# Formation energy and minimum direct gap of crystals that contain silver

Below are 17 crystals that contain silver with their formation energy and minimum direct gap. The values come from calculations with PBE, run in Quantum ESPRESSO.

| crystal | structure | formation energy (eV/atom) | minimum direct gap (eV) |
|---|---|---|---|
| Li2AgBr3 | C2/m | −1.20 | 2.80 |
| Na7AgB4O10 | P1 | −1.94 | 2.73 |
| Rb2TaAgS4 | Fddd | −1.07 | 2.55 |
| Nb4AgBiO12 | P-1 | −2.23 | 2.37 |
| LiTaNbAgO6 | R3 | −2.26 | 2.33 |
| CsAgF2 | R-3m | −1.74 | 2.04 |
| ScTi2AgO6 | I-42m | −2.55 | 1.79 |
| Rb3AgO2 | R-3c | −0.88 | 1.75 |
| TaNbAg2O6 | R-3 | −1.91 | 1.65 |
| RbAg3O2 | P-3m1 | −0.38 | 1.39 |
| LiAgF2 | I-42d | −1.93 | 1.37 |
| VAg3O4 | C2/c | −1.12 | 1.29 |
| CrAg6SiO8 | R3 | −0.99 | 1.07 |
| Ag2IBr | C2/m | −0.34 | 0.86 |
| InAgAsCl | I2_12_12_1 | −0.30 | 0.41 |
| CuAgO | Cmme | −0.27 | 0.33 |
| Ag3PO4 | P-43n | −1.03 | 0.33 |

The minimum direct gap and the formation energy tend to move in opposite directions. A larger minimum direct gap mostly goes with a lower formation energy. Compare Li2AgBr3 and ScTi2AgO6. Li2AgBr3 has a larger minimum direct gap, 2.80 eV against 1.79 eV. Yet its formation energy is higher, −1.20 eV/atom against −2.55 eV/atom. Compare RbAg3O2 (minimum direct gap 1.39 eV) with LiAgF2 (minimum direct gap 1.37 eV). The minimum direct gap is nearly the same. The formation energy is not: −0.38 eV/atom against −1.93 eV/atom.